What follows are the calculated bulk modulus, longitudinal speed of sound and Debye temperature of 10 crystals that contain tin. The method was MACE-MPA-0, and the program was MACE.

| crystal | bulk modulus (GPa) | longitudinal speed of sound (km/s) | elastic Debye temperature (K) |
|---|---|---|---|
| Os4GeSn3 (R3) | 175.67 | 4.3 | 295 |
| MgSnO3 (cubic perovskite) | 163.95 | 7.5 | 576 |
| Ba2GeSnO6 (P4/mmm) | 135.96 | 6.1 | 497 |
| Ta4GeSnC4 (P3m1) | 127.29 | 4.0 | 209 |
| Ba2RuSnO6 (C2/m) | 117.79 | 5.3 | 393 |
| Cu2AgPd3Sn2 (Pm) | 104.41 | 3.8 | 223 |
| NiPd2Sn4 (Cm) | 88.85 | 3.9 | 235 |
| Si7Ge8Sn (Cm) | 70.70 | 5.4 | 353 |
| Cu2ZnSnS4 (I-42m) | 66.48 | 4.7 | 292 |
| HfSn3Se4S4 (R-3m) | 30.99 | 3.3 | 214 |

Look down the table, and a pattern appears. A higher Debye temperature generally goes with a higher longitudinal speed of sound. The tendency does not hold for Cu2AgPd3Sn2 and Ta4GeSnC4. Of the two, Cu2AgPd3Sn2 has the higher Debye temperature, at 223 K compared with 209 K. But its longitudinal speed of sound of 3.8 km/s is lower than the 4.0 km/s of Ta4GeSnC4.

Among the crystals, 3 contain oxygen. Their mean longitudinal speed of sound is 6.3 km/s, compared with 4.2 km/s for the others. MgSnO3 has the highest longitudinal speed of sound in the table. The lowest belongs to HfSn3Se4S4.